This section looks at 12 crystals that contain oxygen. For each of them, the bulk modulus, transverse speed of sound and minimum optical phonon frequency were calculated with MACE-MPA-0+D3(BJ), using MACE.

```
crystal             bulk modulus (GPa)  transverse speed of sound (km/s)  min. optical phonon at Γ (cm⁻¹)
Ba2CaTi3O9 (P-3m1)               183.1                              4.46                           -144.2
Ge3SnO7 (C2)                     111.9                              2.91                             31.5
ZrPbBi2O6 (R3)                    75.4                              1.46                             70.7
ZrGe2SnO6 (R3m)                  107.9                              2.75                             71.8
MgZnIn4O8 (F-43m)                136.9                              2.97                             71.9
LuYAl2O6 (Imm2)                  188.3                              3.59                             73.7
AlFeBi2O6 (R3)                   110.4                              2.58                             83.5
CsScHf2O6 (Amm2)                 135.7                              2.90                             87.1
ZrGeO4 (P-42_1m)                 189.7                              4.06                             94.3
LaYAl2O6 (P-3m1)                 153.8                              3.19                             99.2
Zn2Al3GaO8 (Cm)                  193.1                              3.77                            105.9
GeO2 (rutile)                    215.4                              4.71                            155.4
```

There is a general tendency for the transverse speed of sound and the bulk modulus to rise together, so a higher transverse speed of sound usually comes with a higher bulk modulus. Ba2CaTi3O9 and Zn2Al3GaO8 go against this tendency. Ba2CaTi3O9 has the higher transverse speed of sound of the two (4.46 km/s against 3.77 km/s), but its bulk modulus (183.1 GPa) is lower than that of Zn2Al3GaO8 (193.1 GPa). The bulk modulus ranges from 75.4 GPa for ZrPbBi2O6 up to 215.4 GPa for GeO2. When a phonon frequency in this table is negative, it is really an imaginary frequency. This means the structure, as it is arranged here, is not stable.